# Calculated density of states near the Fermi level, mean nearest-neighbour distance, formation energy and Fermi velocity for crystals that contain copper

Listed below are 7 crystals that contain copper together with their density of states near the Fermi level, mean nearest-neighbour distance, formation energy and Fermi velocity, as obtained from calculations with PBEsol in CP2K 2026.2.

| crystal | structure | DOS within 0.2 eV of the Fermi level (states/eV per atom) | mean nearest-neighbour distance (Å) | formation energy (eV/atom) | mean Fermi velocity (×10⁵ m/s) |
|---|---|---|---|---|---|
| AlCuPd2 | I4/mmm | 0.2 | 2.6229 | −0.6296 | 9.898 |
| Al2Cu | antifluorite | 0.3 | 2.4910 | −0.1987 | 11.430 |
| NiCuSb2 | P-3m1 | 0.4 | 2.5906 | −0.0806 | 7.033 |
| TiAlCu | I4mm | 0.7 | 2.5949 | −0.3049 | 2.977 |
| Al2Cu | Immm | 0.3 | 2.6854 | −0.0734 | 11.009 |
| CuGeTeSe | P4/mmm | 0.5 | 2.7303 | −0.0631 | 6.102 |
| NbCu | R-3m | 0.9 | 2.7332 | 0.2545 | 5.393 |

Crystals with a higher Fermi velocity tend to have a lower density of states near the Fermi level, although the relation is not strict. A counterexample is provided by Al2Cu (antifluorite) and AlCuPd2. The former has the higher Fermi velocity, 11.430 ×10⁵ m/s as opposed to 9.898 ×10⁵ m/s, but the higher density of states near the Fermi level, 0.3 states/eV per atom as opposed to 0.2 states/eV per atom.

Among the entries, NbCu has the highest density of states near the Fermi level, at 0.9 states/eV per atom, and AlCuPd2 has the lowest density of states near the Fermi level, at 0.2 states/eV per atom. Separating out the 4 crystals that contain aluminium gives a mean density of states near the Fermi level of 0.4 states/eV per atom for this subset and 0.6 states/eV per atom for the others.